The table lists the elastic constant C12, shear modulus and volume per atom of 10 crystals that contain cadmium, which we calculate with PET-OMat-S in UPET.

| crystal | structure | C12 (GPa) | shear modulus (GPa) | volume per atom (Å³) |
|---|---|---|---|---|
| Ti2CdSiO6 | P-3m1 | 146.03 | 38.3 | 11.74 |
| CdP2O6 | P-31m | 132.98 | 78.3 | 10.10 |
| Cd3CoAgPt3 | P4mm | 90.34 | 37.6 | 17.06 |
| CdCo2O3 | I-4m2 | 77.60 | 26.2 | 13.69 |
| Ga2CdS4 | spinel | 64.40 | 25.7 | 20.83 |
| CdPbSe2 | R-3m | 42.04 | 21.7 | 26.75 |
| Cd2TeS | P4/mmm | 38.17 | 25.7 | 25.13 |
| Cd5Se4S | R3m | 34.88 | 15.6 | 29.12 |
| LiCdSb | P6_3mc | 31.88 | 14.4 | 25.21 |
| MgCd2Te2Se | P3m1 | 27.39 | 13.9 | 33.40 |

MgCd2Te2Se gives the lowest elastic constant C12 we find in this table, 27.39 GPa, while Ti2CdSiO6 gives the highest elastic constant C12, 146.03 GPa. In most cases, a higher shear modulus goes with a higher elastic constant C12. The tendency does not hold for CdP2O6 and Ti2CdSiO6. Although CdP2O6 has the higher shear modulus of the two, 78.3 GPa against 38.3 GPa, its elastic constant C12 of 132.98 GPa is lower than the 146.03 GPa of Ti2CdSiO6. The mean elastic constant C12 comes to 118.87 GPa for the 3 crystals that contain oxygen and to 47.01 GPa for the others. With almost equal shear modulus, 38.3 GPa for Ti2CdSiO6 and 37.6 GPa for Cd3CoAgPt3, the two crystals still differ clearly in elastic constant C12 (146.03 GPa and 90.34 GPa).